### A computational survey of maximum atomic spin moment and work function in films that contain cobalt

Using rVV10 within VASP, we calculated the maximum atomic spin moment and work function of 10 films that contain cobalt. The results are collected in the table. The crystal structures were relaxed beforehand with PBEsol.

| crystal | crystal structure | film | max. spin moment of an atom (μB) | work function (eV) |
|---|---|---|---|---|
| Co4CuPd(110) | – | 7 Å, Cu at the surface | 1.8 | 4.91 |
| Co4AgPd(110) | – | 7 Å, Ag at the surface | 1.8 | 4.89 |
| CoNi2(0001) | P-3m1 | 12.0 Å | 1.7 | 5.16 |
| AlCo2Cu2(110) | Imm2 | 8.3 Å | 1.6 | 4.93 |
| Ti2CoO3(11-20) | – | 8 Å, Co at the surface | 1.3 | 4.61 |
| Cr6Co(111) | – | 11 Å, Co at the surface | 1.1 | 4.76 |
| Ca3Co6As4P2(101) | – | 11 Å, P at the surface | 0.3 | 4.74 |
| CaCo2As2(101) | – | 11 Å, As at the surface | 0.2 | 4.67 |
| Ca3Co6Sb2As4(101) | – | 11 Å, Sb at the surface | 0.0 | 4.55 |
| ThCo2Si2(100) | I4/mmm | 8.0 Å | 0.0 | 4.22 |

Crystals with a larger maximum atomic spin moment tend to have a larger work function. This tendency is not without exceptions. Although Co4AgPd(110) has the larger maximum atomic spin moment (1.8 μB against 1.6 μB for AlCo2Cu2(110)), its work function of 4.89 eV is smaller than that of AlCo2Cu2(110), 4.93 eV.

A comparable exception arises for Ti2CoO3(11-20) and Ca3Co6As4P2(101). The larger maximum atomic spin moment belongs to Ti2CoO3(11-20) (1.3 μB, compared with 0.3 μB for Ca3Co6As4P2(101)), but the work function of Ti2CoO3(11-20), 4.61 eV, is smaller than that of Ca3Co6As4P2(101), 4.74 eV. The 3 crystals that contain calcium have a mean maximum atomic spin moment of 0.2 μB, compared with 1.3 μB for the remaining entries.